This table holds calculated formation energies for 11 crystals that contain magnesium. The method is BLYP, and the program is SIESTA 5.4.2. The column of mean atomic mass follows directly from each formula.

```
crystal        structure  mean atomic mass (u)  formation energy (eV/atom)
CaMgCdS3           P-62m                    45                       -1.40
MgZnIn4O8          F-43m                    48                       -1.76
MgSiN2            Pna2_1                    20                       -1.34
MgTi3         Cu3Au type                    42                        0.14
MgZn2O3           P6_3mc                    34                       -2.08
Ca2Mg2CdCuS6        P31m                    41                       -1.30
MgTi2O5             Cmcm                    25                       -3.25
MgZn2O3             P3m1                    34                       -2.08
LiMg           CsCl type                    16                       -0.09
MgTiN2              P3m1                    25                       -1.52
YMg2              P6/mmm                    46                       -0.09
```

- Formation energy ranges from -3.25 eV/atom for MgTi2O5 to 0.14 eV/atom for MgTi3.
- No clear link between mean atomic mass and formation energy appears here.
- The 4 crystals that contain oxygen have a mean formation energy of -2.29 eV/atom. The others average -0.80 eV/atom.